# Table: shear modulus, formation energy, transverse speed of sound and Poisson's ratio for crystals of three elements

For 12 crystals of three elements, the shear modulus, formation energy, transverse speed of sound and Poisson's ratio were computed with MACE-MPA-0 in MACE. The table shows them.

| crystal | shear modulus (GPa) | formation energy (eV/atom) | transverse speed of sound (km/s) | Poisson's ratio |
|---|---|---|---|---|
| Ta3WC4 (Pm-3m) | 192 | -0.429 | 3.6 | 0.2912 |
| Mg3CuO4 (Pm-3m) | 98 | -2.287 | 4.8 | 0.2479 |
| ZrV3N4 (Cmmm) | 90 | -1.142 | 3.7 | 0.3333 |
| TaCrH (Amm2) | 81 | 0.012 | 2.6 | 0.3214 |
| Al6Ni3Ag (P-3m1) | 70 | -0.417 | 3.7 | 0.2663 |
| Sc3BiO6 (R32) | 62 | -3.058 | 3.3 | 0.3072 |
| Ca2SiO4 (P2_1/c) | 42 | -3.222 | 3.8 | 0.2891 |
| Si2GeO6 (C2) | 38 | -2.570 | 3.5 | 0.1475 |
| SiGeSn2 (P2_1/m) | 19 | 0.087 | 1.9 | 0.3385 |
| CaLu2S4 (spinel) | 15 | -2.069 | 1.8 | 0.3872 |
| LaPbBi2 (P4/mmm) | 8 | -0.546 | 0.9 | 0.4249 |
| CsNa2Sb (Heusler) | 5 | -0.369 | 1.2 | 0.3581 |

The shear modulus ranges from 5 GPa for CsNa2Sb to 192 GPa for Ta3WC4. In most cases, the crystal with the higher transverse speed of sound also has the higher shear modulus. An exception is Ca2SiO4: its transverse speed of sound is higher than that of Ta3WC4 (3.8 km/s against 3.6 km/s), yet its shear modulus is lower (42 GPa against 192 GPa).